Work function, density of states near the Fermi level and maximum atomic spin moment in films that contain iron

Calculated with r2SCAN+rVV10 in the unnamed code: work function, density of states near the Fermi level and maximum atomic spin moment of 8 films that contain iron. Geometries were taken from r2SCAN relaxations done before these calculations.

```
crystal,crystal structure,film,work function (eV),DOS within 0.2 eV of the Fermi level (states/eV per atom),max. spin moment of an atom (μB)
GaFe3(311),Cu3Au type,5.4 Å,4.367,0.6,3.02
Fe2Co3Ge(10-10),P-3m1,10.3 Å,4.444,0.3,3.27
FeSn(10-11),P6/mmm,11.5 Å,4.499,0.5,2.90
FeCo8Ni3(10-10),P-31m,11.1 Å,4.558,0.8,2.89
Fe3Pt(311),Cu3Au type,4.4 Å,4.607,0.7,3.29
FeCo4Ni4(001),I4/mmm,5.2 Å,4.723,1.0,3.29
Ba2FeBiO6(110),Fm-3m,11.7 Å,4.788,0.0,2.87
Fe6Co5Ni(010),Cmmm,17.8 Å,4.954,0.6,3.17
```

Across these crystals, work function does not follow density of states near the Fermi level in any clear way. Averaged over the 3 crystals that contain nickel, the work function comes to 4.745 eV. Over the others it comes to 4.541 eV. Of all entries, Fe6Co5Ni(010) shows the largest work function (4.954 eV) and GaFe3(311) the smallest (4.367 eV).